Crystals of space group C222: band gaps

Table 1 lists the band gaps of 12 crystals of space group C222, calculated at the r2SCAN level with VASP. All calculations were performed on structures relaxed beforehand with PBEsol. Only the mean atomic mass is derived from the formula, not from the calculations.

\begin{tabular}{lrr}
\hline
crystal & mean atomic mass (u) & band gap (eV) \\
\hline
HfSi2O6 & 36.74 & 5.496 \\
TiSi2O6 & 22.23 & 4.677 \\
TiSi3O8 & 21.68 & 3.481 \\
Ge2SnO6 & 40.00 & 3.208 \\
Y2TaNbO8 & 48.30 & 2.629 \\
Al5InSb6 & 81.69 & 1.428 \\
WSi2O6 & 37.33 & 0.956 \\
Ta2NbGe6 & 98.95 & 0.000 \\
YScTa2Ga4As4 & 89.53 & 0.000 \\
Mg3Ag5 & 76.53 & 0.000 \\
Ti3WO8 & 37.95 & 0.000 \\
Sc2In2GeSnSe8 & 81.62 & 0.000 \\
\hline
\end{tabular}

There is a clear tendency for the band gap to be smaller in crystals whose mean atomic mass is higher. Exceptions do occur. Al5InSb6 has a higher mean atomic mass than Ti3WO8 (81.69 u against 37.95 u), yet its band gap is larger (1.428 eV against 0.000 eV).

Some of these crystals exist only on paper, and calculations of this kind cannot tell whether all of them can be made.